For 12 crystals of two elements, the cohesive energies were calculated with PBEsol, using the unnamed code. The values are collected below. The mean atomic mass needs no calculation of the crystal. It is fixed by the chemical formula.

```
crystal,structure,mean atomic mass (u),cohesive energy (eV/atom)
TiS2,P-3m1,37.3,5.5
Be5Au,F-43m,40.3,4.1
ZnS,P6_3mc,48.7,3.3
BaF2,P6_3/mmc,58.4,5.4
AlPd,CsCl type,66.7,5.0
CdS,Fm-3m,72.2,2.8
SnGe3,I4/mmm,84.1,3.8
InAs,Fm-3m,94.9,3.1
GaSb,Immm,95.7,3.1
InSe,P-6m2,96.9,3.4
AlIr,CsCl type,109.6,7.0
WSe2,P-6m2,113.9,5.7
```

The cohesive energy is highest for AlIr (7.0 eV/atom) and lowest for CdS (2.8 eV/atom). Knowing the mean atomic mass of a crystal in this set says little about its cohesive energy.